# Calculated elastic constant C12, transverse speed of sound and mean nearest-neighbour distance for crystals of three elements

The elastic constant C12, transverse speed of sound and mean nearest-neighbour distance shown here were calculated for 10 crystals of three elements with the unnamed plane-wave code at the r2SCAN level.

```
crystal,structure,C12 (GPa),transverse speed of sound (km/s),mean nearest-neighbour distance (Å)
ZnGa2O4,spinel,160.9,3.761,1.976
Si4SnC5,I-4m2,24.1,6.268,1.923
CdSnO3,R3c,152.4,3.260,2.081
Ta2AlCu,P4/mmm,88.6,2.486,2.761
Al2FeRh,Heusler,126.3,4.250,2.525
KSnSb,P6_3mc,15.3,1.885,3.130
Zn3TeS2,P3m1,42.1,2.543,2.378
Al2InN3,P-3m1,141.3,5.168,2.096
W2SiGe,P-6m2,136.9,3.047,2.521
Al5AsN4,I-4,95.7,5.207,1.954
```

- The highest transverse speed of sound belongs to Si4SnC5 with 6.268 km/s, the lowest transverse speed of sound to KSnSb with 1.885 km/s.
- Mean nearest-neighbour distance and transverse speed of sound mostly change in opposite directions, with larger mean nearest-neighbour distances going along with lower transverse speeds of sound.
- The trend does not always hold. Al2FeRh has a larger mean nearest-neighbour distance than CdSnO3 (2.525 Å against 2.081 Å), yet its transverse speed of sound is higher: 4.250 km/s compared with 3.260 km/s.
- The mean nearest-neighbour distance hardly separates CdSnO3 (2.081 Å) from Al2InN3 (2.096 Å), while the transverse speed of sound does, with 3.260 km/s against 5.168 km/s.